## Sheets that contain tin: electron affinity, mean nearest-neighbour distance and energy above the bulk

For 7 sheets that contain tin I have computed the electron affinity, mean nearest-neighbour distance and energy above the bulk with PBE+D3, using CP2K. The results are collected in the table below.

```
crystal          form  electron affinity (eV)  mean nearest-neighbour distance (Å)  energy above the bulk (J/m²)
ZnSn2O3      2 layers                     3.0                                 2.11                           0.2
SnS2         4 layers                     5.6                                 2.61                           0.3
BaSnF4   single layer                     1.3                                 2.37                           0.2
SnSeS    single layer                     5.5                                 2.67                           0.3
ZnSnBr6  single layer                     5.4                                 2.65                           0.2
SnSe2        4 layers                     5.6                                 2.76                           0.4
SnO          4 layers                     3.8                                 2.27                           0.4
```

- Of the crystals in the table, SnSe2 has the largest mean nearest-neighbour distance, 2.76 Å, and ZnSn2O3 the smallest, 2.11 Å.
- I find that electron affinity and mean nearest-neighbour distance tend to rise together: where the electron affinity is larger, the mean nearest-neighbour distance is usually larger as well.
- I note an exception in SnS2 and SnSeS. Although SnS2 has a larger electron affinity (5.6 eV) than SnSeS (5.5 eV), its mean nearest-neighbour distance of 2.61 Å is smaller than the 2.67 Å found for SnSeS.